# Computed band gaps of crystals that contain silver

We calculated band gaps for 12 crystals that contain silver. The method was optB88-vdW. The program was VASP 6.6.1. The results are listed below. The crystal structures were relaxed with r2SCAN before these calculations. Unlike the other columns, the mean atomic mass needs no calculation. It is fixed by the formula.

```
crystal,mean atomic mass (u),band gap (eV)
AlAg2 (Cmcm),80.91,0.000
InAg (C2/m),111.34,0.000
AgAuSn2 (P3m1),135.56,0.000
Ag2GePbTe4 (Ama2),125.75,0.610
Zn2GaAgTe4 (I-42m),102.34,0.618
AlAgSnTe4 (I-4),109.14,0.665
K2AgAs (Cmcm),65.25,1.169
Ag6AsPS6 (R3),67.53,1.185
Ca2GaAgTe4 (I-42m),96.02,1.189
K2AgP (Cmcm),54.26,1.226
K4Ag2AsP (C2/m),59.75,1.234
Ag2GePbO4 (Ama2),69.95,1.457
```

Crystals with a higher mean atomic mass mostly have a smaller band gap. AlAgSnTe4 and AlAg2 are one exception to this. The mean atomic mass of AlAgSnTe4 is higher (109.14 u against 80.91 u). Its band gap is larger (0.665 eV against 0.000 eV). For the 3 crystals that contain phosphorus, the band gap averages 1.215 eV. For all others it averages 0.634 eV.